For 12 point defects in crystals that contain boron we calculated the defect formation energy and maximum shift of a host atom with PET-OMAD-S, running UPET, and the results are summarised below.

```
crystal  crystal structure                                                                              defect  defect formation energy (eV)  max. shift of a host atom (Å)
AlBSbAs                 P1                          As-on-Sb antisite (next to 2 Al and 2 B), cell of 48 atoms                         -0.52                            0.2
Ti3NbB4                 Pm  B vacancy (site 1 of 4), −2.4% biaxial strain in the (010) plane, cell of 31 atoms                          3.06                            0.1
HfTiB4              P6/mmm                                                        Ti vacancy, cell of 23 atoms                          5.32                            0.0
ScTaB4                Pmmm                                           B vacancy (site 2 of 2), cell of 23 atoms                          2.59                            0.1
GaBAs2                 R3m                                                 As-on-Ga antisite, cell of 28 atoms                          1.54                            0.2
Al8BC5                R-3m                                           C vacancy (site 3 of 3), cell of 41 atoms                          1.39                            0.1
B3AsN2                Imm2                                    As-on-B antisite (3-fold site), cell of 30 atoms                          5.28                            0.4
Nb4BP2C              P-3m1                                                   C-on-P antisite, cell of 32 atoms                          2.43                            0.1
Re7B3               P6_3mc                                                   Re interstitial, cell of 41 atoms                          8.19                            2.3
InBP2                  R3m                                     B-on-P antisite (3-fold site), cell of 28 atoms                          2.07                            0.4
YB6                  Pm-3m                                                    Y interstitial, cell of 29 atoms                          3.08                            1.2
TiB2                P6/mmm                                                    N interstitial, cell of 25 atoms                          3.81                            0.1
```

The highest defect formation energy belongs to the Re interstitial in Re7B3 (8.19 eV), the lowest defect formation energy to the As-on-Sb antisite in AlBSbAs (-0.52 eV). The values give no clear sign that maximum shift of a host atom and defect formation energy are connected in this set.

Defect energies refer to neutral defects, with atoms exchanged with the pure elements.